Calculated distance to the site's neighbours and substitution energy: point defects in crystals that contain germanium

Each row is one of 14 point defects in crystals that contain germanium, with its distance to the site's neighbours and substitution energy as calculated with PET-OMat-S in UPET 0.3.1.

| crystal | crystal structure | defect | mean distance to neighbours (Å) | substitution energy (eV) |
|---|---|---|---|---|
| ZrTiSi2Ge2 | C2 | As-doped, cell of 36 atoms | 3.00 | −0.30 |
| Si5Ge6Sn | P3m1 | Ga-doped, cell of 36 atoms | 2.46 | −0.08 |
| GeCS4 | I-4 | In-doped, cell of 30 atoms | 2.51 | 0.00 |
| Si2GeC | P3m1 | N-doped, cell of 36 atoms | 2.06 | 0.11 |
| Ge | R-3 | Al-doped, cell of 32 atoms | 2.56 | 0.14 |
| Si3Ge7 | R3m | As-doped, cell of 30 atoms | 2.52 | 0.24 |
| Zr3Ti3SiGe2 | P-62m | Sb-doped, cell of 54 atoms | 2.89 | 0.24 |
| ZnCu2GeS4 | Pmn2_1 | Cl-doped, cell of 32 atoms | 2.55 | 0.25 |
| SiGe5N8 | R-3m | Ga-doped, cell of 28 atoms | 1.95 | 0.40 |
| Y3Ge5 | P-62c | Ca-doped, cell of 32 atoms | 3.18 | 0.68 |
| CoGe | P2_13 | In-doped, cell of 32 atoms | 2.75 | 0.96 |
| SiGe5 | C222_1 | Bi-doped, cell of 24 atoms | 2.74 | 0.96 |
| GeSb2Se4 | – | As-doped, sheet, cell of 28 atoms | 2.60 | 1.10 |
| GeSiC2 | P-4m2 | Sb-doped, cell of 32 atoms | 2.10 | 2.05 |

Sorting these crystals by distance to the site's neighbours tells us nothing clear about their substitution energy. Similar distance to the site's neighbours doesn't mean similar substitution energy, as N-doped Si2GeC (2.06 Å) and Sb-doped GeSiC2 (2.10 Å) show with a substitution energy of 0.11 eV and 2.05 eV respectively. Here we treat the defects as neutral, and the energies assume atoms are exchanged with the pure elements.